### Calculated defect formation energy and outward shift of the neighbours of point defects in crystals that contain silicon

This table reports calculated defect formation energy and outward shift of the neighbours for 7 point defects in crystals that contain silicon. All values come from PBEsol calculations performed in the unnamed code.

| crystal | crystal structure | defect | defect formation energy (eV) | mean outward shift of neighbours (Å) |
|---|---|---|---|---|
| Si3Ge7C4 | R3m | C vacancy (site 3 of 4), cell of 41 atoms | 0.2 | −0.2 |
| TiPtSi2 | Pm | Pt vacancy (next to 4 Pt and 6 Si), cell of 31 atoms | 2.2 | −0.1 |
| Ni5Pt2IrSi8 | Pm | Pt vacancy (next to 1 Ir, 2 Ni, 1 Pt and 6 Si), cell of 31 atoms | 2.3 | −0.1 |
| Si5Ge7 | C2 | Si vacancy (next to 4 Ge), cell of 35 atoms | 2.6 | −0.4 |
| Ti2SiGe | P2_1/m | Ti vacancy (site 2 of 4), cell of 31 atoms | 3.2 | −0.1 |
| Ti2Si3Ge | C2 | Ti vacancy (next to 2 Ge and 8 Si), cell of 35 atoms | 3.8 | 0.0 |
| SiC | wurtzite | Si vacancy, cell of 47 atoms | 8.3 | 0.2 |

With a defect formation energy of 8.3 eV, the Si vacancy in SiC stands at the top of the set. The C vacancy in Si3Ge7C4 stands at the bottom, with 0.2 eV. In the majority of cases, the crystals of larger outward shift of the neighbours are also those of higher defect formation energy. An exception is the Pt vacancy in TiPtSi2. Its outward shift of the neighbours (−0.1 Å) is larger than that of the Si vacancy in Si5Ge7 (−0.4 Å), yet its defect formation energy, 2.2 eV, is lower than the 2.6 eV of the Si vacancy in Si5Ge7. Defect energies are given for neutral defects, taking the pure elements as the source and sink of exchanged atoms.